I calculated the density of states near the Fermi level and work function of 10 films with (111) faces with r2SCAN+rVV10, using VASP, and put the results in the table below. The structures were relaxed beforehand with PBEsol, not with the method used for these values.

| crystal | crystal structure | film | DOS within 0.2 eV of the Fermi level (states/eV per atom) | work function (eV) |
|---|---|---|---|---|
| Rb2WCl6(111) | Fm-3m | 22.7 Å | 1.22 | 4.09 |
| AgPt3(111) | Cu3Au type | 4.5 Å | 1.13 | 5.36 |
| Fe3Pd(111) | Cu3Au type | 6.4 Å | 1.05 | 4.84 |
| ZnPt3(111) | Cu3Au type | 6.7 Å | 0.90 | 5.29 |
| W(111) | bcc | 7.3 Å | 0.90 | 4.42 |
| Fe3Ge(111) | Cu3Au type | 8.3 Å | 0.69 | 4.72 |
| AlFe3(111) | Cu3Au type | 8.3 Å | 0.68 | 4.89 |
| NiCu3(111) | Cu3Au type | 8.2 Å | 0.46 | 4.94 |
| Ga3Au2Sb(111) | – | 14 Å, Sb at the surface | 0.32 | 4.43 |
| LaB6(111) | Pm-3m | 11.9 Å | 0.11 | 3.96 |

In this set, the work function and the density of states near the Fermi level don't seem to be connected in any obvious way. With a work function of 4.42 eV for W(111) and 4.43 eV for Ga3Au2Sb(111), the two are close, yet the density of states near the Fermi level comes out at 0.90 states/eV per atom and 0.32 states/eV per atom.